Point defects in crystals that contain aluminium: calculated defect formation energy and density of states near the Fermi level

The following table contains calculated values of the defect formation energy and density of states near the Fermi level for 8 point defects in crystals that contain aluminium. The calculations were performed in CP2K with PBE.

| crystal | crystal structure | defect | defect formation energy (eV) | DOS within 0.4 eV of the Fermi level (states/eV per atom) |
|---|---|---|---|---|
| TiNb3Al2C2 | P3m1 | Al vacancy (next to 6 Al and 6 Nb), cell of 31 atoms | 3.232 | 0.4 |
| Al4RhIr | I4/mmm | Rh vacancy, cell of 23 atoms | 2.732 | 0.4 |
| TaNbAl6 | C2/m | Al vacancy (next to 8 Al, 3 Nb and 1 Ta), cell of 23 atoms | 2.720 | 0.4 |
| NaAlGe | P4/nmm | Ge vacancy, cell of 23 atoms | 1.431 | 0.2 |
| Al10WMo | P312 | W-on-Al antisite (site 3 of 5), cell of 36 atoms | 1.161 | 0.3 |
| Al3Pt2 | P-3m1 | Pt vacancy, cell of 29 atoms | 0.623 | 0.2 |
| Al2RuB6 | R-3m | B-on-Al antisite, cell of 36 atoms | 0.458 | 0.2 |
| LaAlRu | Imma | Al-on-Ru antisite, +2.25% biaxial strain in the (001) plane, cell of 24 atoms | 0.335 | 0.7 |

The highest defect formation energy in the table belongs to the Al vacancy in TiNb3Al2C2 (3.232 eV). The lowest belongs to the Al-on-Ru antisite in LaAlRu (0.335 eV). The values of density of states near the Fermi level do not follow those of defect formation energy in any recognizable pattern here. Defect energies are stated for neutral defects, with atoms exchanged with the pure elements.